## Calculated maximum shift of a host atom and defect formation energy of point defects in crystals that contain silicon

Below are the maximum shift of a host atom and defect formation energy of 10 point defects in crystals that contain silicon. These were computed, not measured. We used MACE-MPA-0 as run in MACE.

```
crystal   crystal structure                                                                                        defect  max. shift of a host atom (Å)  defect formation energy (eV)
SiGe                  P-3m1  Ge-on-Si antisite (next to 4 Si), −1.2% biaxial strain in the (0001) plane, cell of 32 atoms                           0.04                          0.00
Si5GeSn2               Pmm2                                                           Si-on-Ge antisite, cell of 32 atoms                           0.04                          0.01
Si11Ge                 Pmm2                                                              H interstitial, cell of 25 atoms                           0.52                          1.04
MoSi2                P6_222                                                              H interstitial, cell of 28 atoms                           0.16                          1.24
MnPd5Si              P4/mmm                                                   Pd vacancy (11-fold site), cell of 27 atoms                           0.09                          1.58
W2MoSi6                Fmmm                                     Si vacancy (next to 1 Mo, 5 Si and 4 W), cell of 26 atoms                           0.09                          1.97
Si6Ge5Sn               P3m1                                                             Ge interstitial, cell of 37 atoms                           2.23                          2.03
Ni3Si                P4/mmm                           Si vacancy, +2% biaxial strain in the (001) plane, cell of 31 atoms                           0.05                          3.11
SiPbC2                P-4m2                                                             Pb interstitial, cell of 33 atoms                           2.34                          4.44
ThRhSi3                I4mm                                                             Th interstitial, cell of 26 atoms                           1.72                          6.49
```

Defect formation energy and maximum shift of a host atom tended to rise together. A higher defect formation energy usually came with a larger maximum shift of a host atom. The Si vacancy in Ni3Si went against this. Its defect formation energy was higher than that of the H interstitial in Si11Ge (3.11 eV against 1.04 eV). Yet its maximum shift of a host atom was smaller: 0.05 Å against 0.52 Å.

The defect energies were for neutral defects, with atoms exchanged with the pure elements.